Calculations with LDA, performed in CP2K, provide the minimum direct gap, mean nearest-neighbour distance and density of the 9 crystals of four elements tabulated below.

| crystal | structure | minimum direct gap (eV) | mean nearest-neighbour distance (Å) | density (g/cm³) |
|---|---|---|---|---|
| Y2ScInN4 | R-3m | 1.4 | 2.3199 | 6.4 |
| YGeSb3Te7 | P3m1 | 0.3 | 2.9738 | 6.4 |
| YScIn2N4 | R-3m | 2.1 | 2.3009 | 7.0 |
| AlGa2In2As5 | Imm2 | 0.2 | 2.4808 | 5.3 |
| Mg2ZnC3N6 | C2/m | 3.1 | 1.4609 | 3.1 |
| CuBiSCl2 | Cmcm | 0.5 | 2.5088 | 6.1 |
| Mg6CdTe4Se3 | R3m | 1.1 | 2.6573 | 4.0 |
| Rb2KBiF6 | Fm-3m | 4.6 | 2.4596 | 4.4 |
| YSc3Ga3N7 | R3m | 1.2 | 2.1795 | 5.9 |

In general, the minimum direct gap is smaller where the mean nearest-neighbour distance is larger. The trend does not hold for all pairs. The mean nearest-neighbour distance of Rb2KBiF6 is larger than that of YSc3Ga3N7 (2.4596 Å against 2.1795 Å), but its minimum direct gap is larger (4.6 eV against 1.2 eV). A similar mean nearest-neighbour distance does not imply a similar minimum direct gap. For AlGa2In2As5 and Rb2KBiF6, the mean nearest-neighbour distance is 2.4808 Å and 2.4596 Å, respectively, while the minimum direct gap is 0.2 eV and 4.6 eV. The crystals YGeSb3Te7 and Mg2ZnC3N6 mark the two ends of the range in mean nearest-neighbour distance, with 2.9738 Å and 1.4609 Å, respectively.